For 16 crystals of three elements we list here the minimum direct gaps, which were obtained from calculations with G0W0@PBE, carried out in ABINIT 10.8.3. The crystal structures used here had been relaxed beforehand with PBE+D3(BJ). Unlike the other columns, the mean atomic mass requires no calculation of this kind, since it is fixed by the formula alone.

| crystal | mean atomic mass (u) | minimum direct gap (eV) |
|---|---|---|
| MgH2O2 (P-3m1) | 11.66 | 7.435 |
| CdH2O2 (P3m1) | 29.28 | 3.558 |
| CrMoS4 (P-6m2) | 46.03 | 1.429 |
| Na3HI2 (P4/mmm) | 53.96 | 5.799 |
| HfSnS4 (P3m1) | 70.91 | 2.659 |
| SiPbP2 (P3m1) | 74.31 | 1.444 |
| SnSeS (P6_3mc) | 76.58 | 1.482 |
| Cd3SeS2 (C2) | 80.05 | 1.268 |
| Sn2Se3S (P3m1) | 84.40 | 1.402 |
| MoTeS (P6_3mc) | 85.20 | 1.663 |
| BiSbS3 (R3m) | 85.38 | 0.711 |
| HfSnSe4 (P-3m1) | 102.18 | 1.565 |
| Hf2Se3S (P3m1) | 104.33 | 2.098 |
| CdHgBr4 (P-4m2) | 105.44 | 3.074 |
| LiBiI4 (C2/m) | 120.59 | 3.069 |
| HgIBr (P-4m2) | 135.80 | 1.663 |

The minimum direct gaps range from 0.711 eV for BiSbS3 up to 7.435 eV for MgH2O2. The mean atomic mass and the minimum direct gap of these crystals do not appear to be related in any clear way. A mean minimum direct gap of 5.597 eV is found for the 3 crystals that contain hydrogen, and of 1.810 eV for the rest.